Formation energy, band gap and volume per atom of crystals of space group P1

Here we collect 8 crystals of space group P1 together with their formation energy, band gap and volume per atom. Every value was calculated with PBE, using SIESTA 5.4.2.

```
crystal,formation energy (eV/atom),band gap (eV),volume per atom (Å³)
AlIn5SbAs3P2,-0.2581,0.00,28.9
AlIn5SbAs3N2,-0.1054,0.00,24.6
Co2Ni2SiGe3,-0.2777,0.00,13.2
AlGaIn2SeS5,-0.6550,0.33,21.5
Zn3Cd2HgS6,-0.6891,1.30,23.4
CaMgGe4O10,-1.9759,2.04,11.5
SiGeSnO6,-1.7591,2.58,14.7
NaCa2LiSi2H2O8,-2.5326,4.76,11.5
```

In most of the table, the volume per atom grows with the formation energy, so that a higher formation energy tends to come with a larger volume per atom. One exception: Co2Ni2SiGe3 has a higher formation energy than Zn3Cd2HgS6 (−0.2777 eV/atom against −0.6891 eV/atom), while its volume per atom is smaller (13.2 Å³ against 23.4 Å³). Densities from PBE are usually slightly too low, because the volumes come out slightly larger than measured.